We calculated the mean nearest-neighbour distance and surface energy of 10 films that contain hafnium with PBEsol in the unnamed plane-wave code. The results are collected in the table below.

```
crystal           crystal structure    film  mean nearest-neighbour distance (Å)  surface energy (J/m²)
HfSi4C5(100)                    I-4  14.1 Å                                1.881                   3.69
Hf2CrCN2(11-20)                P3m1   4.8 Å                                2.026                   3.16
HfTi3N4(010)                   C2/m   4.6 Å                                2.051                   3.12
HfTi2N3(10-10)                P-3m1   5.3 Å                                1.945                   2.98
ZrHf2TiN4(010)                 C2/m   7.9 Å                                2.103                   2.97
HfPtSi(110)                    Pnma   6.7 Å                                2.475                   2.40
Hf2Au(110)                   I4/mmm   4.5 Å                                2.761                   2.02
Hf2AsP(11-20)              P6_3/mmc   9.2 Å                                2.518                   1.95
HfPtGe2(100)                 Pmn2_1   3.8 Å                                2.530                   1.39
MgHfIn2O6(11-20)              P-3m1   7.0 Å                                2.030                   0.86
```

The largest mean nearest-neighbour distance in the table belongs to Hf2Au(110) (2.761 Å), and the smallest to HfSi4C5(100) (1.881 Å). Crystals with a higher surface energy mostly have a smaller mean nearest-neighbour distance. This is a tendency, not a strict rule. Compare HfPtSi(110) and MgHfIn2O6(11-20). HfPtSi(110) has the higher surface energy, 2.40 J/m² against 0.86 J/m². Its mean nearest-neighbour distance, however, is larger: 2.475 Å against 2.030 Å.